Collected here are the density of states near the Fermi level and work function of 9 films with (100) faces. None of the values is taken from experiment, since each was obtained in a PBE calculation with VASP 6.6.1.

```json
[
  {"crystal": "Sr2Pb3(100)", "crystal structure": "P4/mbm", "film": "8.4 Å", "DOS within 0.2 eV of the Fermi level (states/eV per atom)": 0.74, "work function (eV)": 3.26},
  {"crystal": "Sn(100)", "crystal structure": "I4_1/amd", "film": "5.9 Å", "DOS within 0.2 eV of the Fermi level (states/eV per atom)": 0.58, "work function (eV)": 3.90},
  {"crystal": "Ta4NbC5(100)", "crystal structure": "–", "film": "9 Å, Ta at the surface", "DOS within 0.2 eV of the Fermi level (states/eV per atom)": 0.31, "work function (eV)": 4.19},
  {"crystal": "LiNiP(100)", "crystal structure": "–", "film": "8 Å, Li at the surface", "DOS within 0.2 eV of the Fermi level (states/eV per atom)": 0.59, "work function (eV)": 4.34},
  {"crystal": "VWSi4(100)", "crystal structure": "C2/m", "film": "3.9 Å", "DOS within 0.2 eV of the Fermi level (states/eV per atom)": 1.20, "work function (eV)": 4.41},
  {"crystal": "TiSi2(100)", "crystal structure": "Cmcm", "film": "8.9 Å", "DOS within 0.2 eV of the Fermi level (states/eV per atom)": 0.58, "work function (eV)": 4.49},
  {"crystal": "CoNi4Si10(100)", "crystal structure": "C2/m", "film": "11.0 Å", "DOS within 0.2 eV of the Fermi level (states/eV per atom)": 0.31, "work function (eV)": 4.78},
  {"crystal": "CuSe2(100)", "crystal structure": "Pnnm", "film": "7.6 Å", "DOS within 0.2 eV of the Fermi level (states/eV per atom)": 0.64, "work function (eV)": 4.97},
  {"crystal": "W3P2C(100)", "crystal structure": "–", "film": "9 Å, C at the surface", "DOS within 0.2 eV of the Fermi level (states/eV per atom)": 0.61, "work function (eV)": 4.98}
]
```

In the present set, the density of states near the Fermi level varies without any clear dependence on the work function.